# Effective electron mass, effective hole mass and minimum direct gap calculated for crystals that contain lead

Using VASP 6.6.1, the effective electron mass, effective hole mass and minimum direct gap were calculated at the mBJ level for 8 crystals that contain lead, and the values are summarised in the following table. The geometries were taken from earlier relaxations performed with r2SCAN.

| crystal | electron mass (mₑ) | hole mass (mₑ) | minimum direct gap (eV) |
|---|---|---|---|
| SrTi3Pb2O9 (Amm2) | 1.0 | 0.85 | 2.83 |
| TaPb2BiO6 (C2/m) | 0.6 | 0.53 | 3.20 |
| ZrTiPb2O6 (Fm-3m) | 0.9 | 0.56 | 3.22 |
| ZrSnPb2O6 (I4/m) | 0.4 | 0.94 | 3.48 |
| ZrHfPb2O6 (Fm-3m) | 0.3 | 0.60 | 3.57 |
| ZrSnPb2O6 (P4mm) | 0.4 | 0.99 | 3.62 |
| CaZr2PbO6 (Pmm2) | 0.9 | 2.75 | 4.45 |
| BaZrHfPbO6 (I-4) | 0.5 | 1.37 | 4.56 |

At 4.56 eV, the minimum direct gap of BaZrHfPbO6 is the largest in the set. The smallest value, 2.83 eV, belongs to SrTi3Pb2O9. Crystals with a larger effective hole mass generally have a larger minimum direct gap as well. The comparison of SrTi3Pb2O9 with ZrTiPb2O6 runs counter to this trend. Although SrTi3Pb2O9 has the larger effective hole mass of the two (0.85 mₑ against 0.56 mₑ), its minimum direct gap is smaller (2.83 eV against 3.22 eV).